We ran r2SCAN+SOC calculations in the unnamed code for 16 crystals of space group Fm-3m, and the table gives their band gap and mean nearest-neighbour distance. The column for mean atomic mass is taken from the formula, not from the calculations.

```json
[
  {"crystal": "Sr2LiReO6", "mean atomic mass (u)": 46.4, "band gap (eV)": 2.11, "mean nearest-neighbour distance (Å)": 2.0691},
  {"crystal": "KTi2BiO6", "mean atomic mass (u)": 44.0, "band gap (eV)": 1.46, "mean nearest-neighbour distance (Å)": 2.1083},
  {"crystal": "BaCaTi2O6", "mean atomic mass (u)": 36.9, "band gap (eV)": 2.23, "mean nearest-neighbour distance (Å)": 2.1268},
  {"crystal": "Sr2HfSnO6", "mean atomic mass (u)": 56.8, "band gap (eV)": 4.87, "mean nearest-neighbour distance (Å)": 2.2079},
  {"crystal": "KHf2BiO6", "mean atomic mass (u)": 70.1, "band gap (eV)": 0.79, "mean nearest-neighbour distance (Å)": 2.2245},
  {"crystal": "KZr2BiO6", "mean atomic mass (u)": 52.7, "band gap (eV)": 0.70, "mean nearest-neighbour distance (Å)": 2.2412},
  {"crystal": "BiF3", "mean atomic mass (u)": 66.5, "band gap (eV)": 3.94, "mean nearest-neighbour distance (Å)": 2.4739},
  {"crystal": "LaF3", "mean atomic mass (u)": 49.0, "band gap (eV)": 5.84, "mean nearest-neighbour distance (Å)": 2.5191},
  {"crystal": "Cu7Si", "mean atomic mass (u)": 59.1, "band gap (eV)": 0.00, "mean nearest-neighbour distance (Å)": 2.5342},
  {"crystal": "Cu3Pt", "mean atomic mass (u)": 96.4, "band gap (eV)": 0.00, "mean nearest-neighbour distance (Å)": 2.5356},
  {"crystal": "Cu7Ge", "mean atomic mass (u)": 64.7, "band gap (eV)": 0.00, "mean nearest-neighbour distance (Å)": 2.5604},
  {"crystal": "Cu3Sn", "mean atomic mass (u)": 77.3, "band gap (eV)": 0.00, "mean nearest-neighbour distance (Å)": 2.6333},
  {"crystal": "CuPt7", "mean atomic mass (u)": 178.6, "band gap (eV)": 0.00, "mean nearest-neighbour distance (Å)": 2.7606},
  {"crystal": "Nb3Ru", "mean atomic mass (u)": 94.9, "band gap (eV)": 0.00, "mean nearest-neighbour distance (Å)": 2.7851},
  {"crystal": "AuPt7", "mean atomic mass (u)": 195.3, "band gap (eV)": 0.00, "mean nearest-neighbour distance (Å)": 2.8007},
  {"crystal": "Al7Ag", "mean atomic mass (u)": 37.1, "band gap (eV)": 0.00, "mean nearest-neighbour distance (Å)": 2.8353}
]
```

Crystals with a larger band gap mostly have a smaller mean nearest-neighbour distance. LaF3 and KTi2BiO6 go against this. The band gap is 5.84 eV for LaF3 and 1.46 eV for KTi2BiO6, while the mean nearest-neighbour distance is 2.5191 Å for LaF3 and 2.1083 Å for KTi2BiO6, so LaF3 has the larger mean nearest-neighbour distance despite its larger band gap. The same happens for Sr2HfSnO6 and Sr2LiReO6. Although Sr2HfSnO6 has the larger band gap of the two (4.87 eV for Sr2HfSnO6, 2.11 eV for Sr2LiReO6), its mean nearest-neighbour distance is larger, with 2.2079 Å against 2.0691 Å for Sr2LiReO6.